This table gives calculated values of the formation energy, density, volume per atom and density of states near the Fermi level for 6 crystals of space group P4mm that contain copper. The calculations were carried out with AM05 in SIESTA.

```
crystal,formation energy (eV/atom),density (g/cm³),volume per atom (Å³),DOS within 0.2 eV of the Fermi level (states/eV per atom)
Ti2AlCu,-0.232,5.190,14.90,0.772
Ti2CuRu,-0.186,7.665,14.10,0.921
TiNb2Cu6Pt,-0.063,10.056,13.38,0.785
Ti2CoCu,-0.131,6.822,13.28,1.097
TiNb2NiCu6,0.023,8.635,12.95,0.823
TiNb2CoCu6,0.035,8.667,12.91,0.786
```

The largest volume per atom in the table belongs to Ti2AlCu (14.90 Å³), while TiNb2CoCu6 has the smallest (12.91 Å³). Crystals with a larger volume per atom tend to have a lower formation energy, although the relation is not strict. A case that does not fit is that of TiNb2Cu6Pt and Ti2CoCu. The volume per atom is 13.38 Å³ for TiNb2Cu6Pt and 13.28 Å³ for Ti2CoCu, and the formation energy is -0.063 eV/atom and -0.131 eV/atom, so the crystal with the larger volume per atom here has the higher formation energy. The 3 crystals that contain niobium have a mean volume per atom of 13.08 Å³, compared with 14.09 Å³ for the others.